**Calculated densities of states near the Fermi level of crystals that contain platinum**

Calculations with r2SCAN in Quantum ESPRESSO 7.5 give the densities of states near the Fermi level of the 13 crystals that contain platinum listed in the table below. Before these calculations were made, the structures were relaxed with PBEsol, a different method. One column stands apart: the mean atomic mass is fixed by the formula and is not a result of the calculations.

| crystal | mean atomic mass (u) | DOS within 0.2 eV of the Fermi level (states/eV per atom) |
|---|---|---|
| PdPt3 (Cu3Au type) | 173 | 1.69 |
| NiPtRu2 (P4/mmm) | 114 | 1.56 |
| Ni2Pt (CdI2 type) | 104 | 1.26 |
| Fe4Ni2PdPt (Pmm2) | 80 | 0.61 |
| Fe2NiPt (Pmmm) | 91 | 0.58 |
| Fe6NiPt (P4/mmm) | 74 | 0.58 |
| Ni3Pt2RuSi3 (Amm2) | 84 | 0.42 |
| NiCu5AgPt (Pmm2) | 85 | 0.41 |
| Fe6CoPt (P4/mmm) | 74 | 0.37 |
| ZrNi2PtSi4 (Pm) | 65 | 0.35 |
| NiPtSi2 (Pmn2_1) | 77 | 0.26 |
| CoNiPt2Si4 (Pm) | 78 | 0.24 |
| Li2Pt (P6_3/mmc) | 70 | 0.12 |

- The density of states near the Fermi level spans a range from 0.12 states/eV per atom for Li2Pt up to 1.69 states/eV per atom for PdPt3.
- A higher density of states near the Fermi level mostly goes together with a higher mean atomic mass in this table, although some crystals depart from this.
- Compare Fe6NiPt with NiCu5AgPt. The density of states near the Fermi level is 0.58 states/eV per atom for Fe6NiPt and 0.41 states/eV per atom for NiCu5AgPt, so that of Fe6NiPt is higher. Even so, the mean atomic mass of Fe6NiPt, 74 u, is lower than that of NiCu5AgPt, 85 u.
- It is useful to split the table. The 4 crystals that contain silicon average 0.32 states/eV per atom in density of states near the Fermi level, while the others average 0.80 states/eV per atom.